For 9 crystals of space group I-42m, the density, minimum direct gap and lattice parameter a were calculated with r2SCAN+D3(BJ) using GPAW 26.7.0. The results are collected in the following table.

```json
[
  {"crystal": "Al4As3P", "density (g/cm³)": 3.425, "minimum direct gap (eV)": 1.810, "a (Å)": 5.6078},
  {"crystal": "LiAlCd2Se4", "density (g/cm³)": 4.676, "minimum direct gap (eV)": 2.247, "a (Å)": 5.9845},
  {"crystal": "CdCu2SiTe4", "density (g/cm³)": 5.893, "minimum direct gap (eV)": 0.806, "a (Å)": 6.1009},
  {"crystal": "ZnBe3O4", "density (g/cm³)": 4.088, "minimum direct gap (eV)": 5.185, "a (Å)": 4.0228},
  {"crystal": "Si3GeS8", "density (g/cm³)": 2.715, "minimum direct gap (eV)": 1.805, "a (Å)": 4.7906},
  {"crystal": "AlCd2AuSe4", "density (g/cm³)": 6.083, "minimum direct gap (eV)": 0.729, "a (Å)": 5.9926},
  {"crystal": "Al4SbAs3", "density (g/cm³)": 3.912, "minimum direct gap (eV)": 1.512, "a (Å)": 5.7811},
  {"crystal": "ZnGa2S4", "density (g/cm³)": 3.864, "minimum direct gap (eV)": 2.519, "a (Å)": 5.1736},
  {"crystal": "AlCd2AgSe4", "density (g/cm³)": 5.340, "minimum direct gap (eV)": 1.322, "a (Å)": 6.0467}
]
```

The lattice parameter a ranges from 4.0228 Å for ZnBe3O4 to 6.1009 Å for CdCu2SiTe4. As a rule, though not without exceptions, a larger lattice parameter a is accompanied by a smaller minimum direct gap. The trend does not hold for all pairs. The lattice parameter a of LiAlCd2Se4 is larger than that of Si3GeS8 (5.9845 Å against 4.7906 Å), but its minimum direct gap is larger (2.247 eV against 1.805 eV). A comparison of group means shows that the 4 crystals that contain cadmium average 6.0312 Å in lattice parameter a, and the others 5.0752 Å.